Calculated density of states near the Fermi level and Fermi velocity for crystals of three elements

The table below covers 6 crystals of three elements. The density of states near the Fermi level and Fermi velocity in it were calculated with AM05, using SIESTA. We took the structures as relaxed with PBEsol and then ran the calculations on them. You get the mean atomic mass straight from the formula, so it isn't a calculated result.

```
crystal            mean atomic mass (u)  DOS within 0.2 eV of the Fermi level (states/eV per atom)  mean Fermi velocity (×10⁵ m/s)
Co2NiAg (I4/mmm)                     71                                                      1.331                            2.52
TiNbRu2 (P4/mmm)                     86                                                      0.750                            3.56
LuNi2Sn (Heusler)                   103                                                      0.655                            3.81
CrCuTe2 (P-3m1)                      93                                                      0.300                            4.39
InAgBi (Imm2)                       144                                                      0.427                            9.47
In2CuAu (P-3m1)                     123                                                      0.411                           10.52
```

For density of states near the Fermi level, the two ends are Co2NiAg at 1.331 states/eV per atom and CrCuTe2 at 0.300 states/eV per atom. If you sort by Fermi velocity, the density of states near the Fermi level mostly goes down, so a higher Fermi velocity tends to come with a lower density of states near the Fermi level. Not every crystal fits, though. InAgBi has a Fermi velocity of 9.47 ×10⁵ m/s against 4.39 ×10⁵ m/s for CrCuTe2, but its density of states near the Fermi level, at 0.427 states/eV per atom, is higher than the 0.300 states/eV per atom of CrCuTe2.